**Crystals that contain silicon: Poisson's ratio, bulk modulus and formation energy**

Here are 12 crystals that contain silicon. The columns show Poisson's ratio, bulk modulus and formation energy. These are calculated values. The method is SevenNet-l3i5, and the program is SevenNet.

| crystal | Poisson's ratio | bulk modulus (GPa) | formation energy (eV/atom) |
|---|---|---|---|
| SiGeO4 (Cmmm) | 0.236 | 241 | -2.10 |
| SiC (R3m) | 0.247 | 205 | -0.27 |
| Hf2SiSnO8 (I-4m2) | 0.345 | 196 | -2.75 |
| HfVNiPt5Si8 (Pm) | 0.388 | 159 | -0.62 |
| ScInSiGeO7 (C2) | 0.329 | 139 | -2.39 |
| ZrSi (Pnma) | 0.281 | 134 | -0.93 |
| TiNiSi4 (R-3m) | 0.361 | 114 | -0.36 |
| CdSiSbAs (I2_12_12_1) | 0.350 | 45 | 0.00 |
| SiSn2Pb (R3m) | 0.367 | 41 | 0.23 |
| SiGe3S8 (C2) | 0.188 | 18 | -0.35 |
| SiTeS (I2_12_12_1) | 0.219 | 18 | -0.32 |
| CsKSiF6 (F-43m) | 0.357 | 15 | -3.18 |

The bulk modulus and the Poisson's ratio show no clear relation in this table. 3 of the crystals contain germanium. Their mean Poisson's ratio is 0.251. For the others it is 0.324.